### Computed longitudinal speed of sound, formation energy, effective electron mass and lattice parameter a for crystals of space group P3m1 that contain nitrogen

Using PBE as implemented in VASP, we computed the longitudinal speed of sound, formation energy, effective electron mass and lattice parameter a of 11 crystals of space group P3m1 that contain nitrogen. The table below summarizes these values.

```
crystal	longitudinal speed of sound (km/s)	formation energy (eV/atom)	electron mass (mₑ)	a (Å)
YScInN3	6.957	-1.0765	0.5	3.36
TiHgN2	4.662	-0.2203	0.5	3.43
B2PN	12.147	-0.2473	0.4	2.90
AlCuNCl	6.279	-0.7457	0.4	3.24
YScGaN3	6.834	-1.1319	0.4	3.27
MgSiN2	9.282	-0.8305	0.3	3.11
YAl2InN4	6.516	-0.8680	0.2	3.40
AlGa2N3	7.983	-0.7750	0.2	3.19
ZnSiN2	7.850	-0.4528	0.2	3.07
YInN2	5.350	-0.7073	0.1	3.73
Ga3InN4	6.553	-0.2691	0.1	3.30
```

The lattice parameter a and the longitudinal speed of sound largely run against each other, so a larger lattice parameter a mostly comes with a lower longitudinal speed of sound. Compare YScInN3 with AlCuNCl. The lattice parameter a is larger for YScInN3 (3.36 Å against 3.24 Å), but the longitudinal speed of sound of YScInN3 is higher (6.957 km/s against 6.279 km/s). The values of the longitudinal speed of sound span from 4.662 km/s, found for TiHgN2, to 12.147 km/s, found for B2PN.